This brief records the mean nearest-neighbour distance and surface energy calculated for 8 films that contain sulfur. All values came from PET-OMat-S+D3(BJ) calculations run in UPET.

| crystal | crystal structure | film | mean nearest-neighbour distance (Å) | surface energy (J/m²) |
|---|---|---|---|---|
| ZnS(110) | zinc blende | 5.7 Å | 2.284 | 0.715 |
| AgAuS(100) | Cmcm | 8.9 Å | 2.428 | 0.381 |
| ZnHgS2(11-20) | P3m1 | 7.9 Å | 2.351 | 0.391 |
| Zn5Te2SeS2(010) | Imm2 | 8.2 Å | 2.417 | 0.497 |
| ZnHg2SeS2(11-20) | P3m1 | 6.2 Å | 2.439 | 0.379 |
| Mg3HgTe2S2(11-20) | P3m1 | 6.5 Å | 2.519 | 0.433 |
| MgZn2S3(11-20) | R3m | 5.8 Å | 2.304 | 0.685 |
| Zn4SeS3(11-20) | P3m1 | 5.7 Å | 2.303 | 0.601 |

Of all entries, Mg3HgTe2S2(11-20) gave the largest mean nearest-neighbour distance (2.519 Å) and ZnS(110) the smallest (2.284 Å). Crystals with a larger mean nearest-neighbour distance mostly had a lower surface energy. Mg3HgTe2S2(11-20) (mean nearest-neighbour distance 2.519 Å, surface energy 0.433 J/m²) and AgAuS(100) (mean nearest-neighbour distance 2.428 Å, surface energy 0.381 J/m²) did not fit: the crystal with the larger mean nearest-neighbour distance had the higher surface energy.